Below you'll find electron affinity, band gap and ionisation energy of 15 single layers, as calculated with r2SCAN in GPAW. All calculations start from structures already relaxed with PBE.

| crystal | electron affinity (eV) | band gap (eV) | ionisation energy (eV) |
|---|---|---|---|
| HfO2 | 2.841 | 5.4 | 8.26 |
| MnBi2Te4 | 3.999 | 1.1 | 5.06 |
| BiSbTe3 | 4.393 | 1.0 | 5.42 |
| Bi2Te2Se | 4.573 | 1.1 | 5.71 |
| CrI3 | 4.638 | 1.5 | 6.18 |
| MnBi2S4 | 4.677 | 1.2 | 5.92 |
| Sb2Se3 | 4.909 | 0.8 | 5.67 |
| HfSe2 | 4.941 | 1.0 | 5.91 |
| Sc2Ge2S5 | 5.013 | 1.2 | 6.25 |
| ZrHf2TeS5 | 5.021 | 0.4 | 5.38 |
| ZrPtSe4 | 5.050 | 0.4 | 5.46 |
| MnPtSe4 | 5.132 | 0.5 | 5.63 |
| ZrS2 | 5.271 | 1.5 | 6.80 |
| TaNbSe2O2 | 6.022 | 0.2 | 6.18 |
| CuAuO4F2 | 6.043 | 1.3 | 7.31 |

- Of all entries, HfO2 shows the largest band gap, 5.4 eV, and TaNbSe2O2 the smallest, 0.2 eV.
- In general, a higher ionisation energy comes with a larger band gap in this table.
- Not every crystal follows the trend. For TaNbSe2O2 the ionisation energy is 6.18 eV, higher than the 5.06 eV of MnBi2Te4, and still its band gap (0.2 eV) is smaller than that of MnBi2Te4 (1.1 eV).
- The 3 crystals that contain oxygen have a mean band gap of 2.3 eV, the others one of 1.0 eV.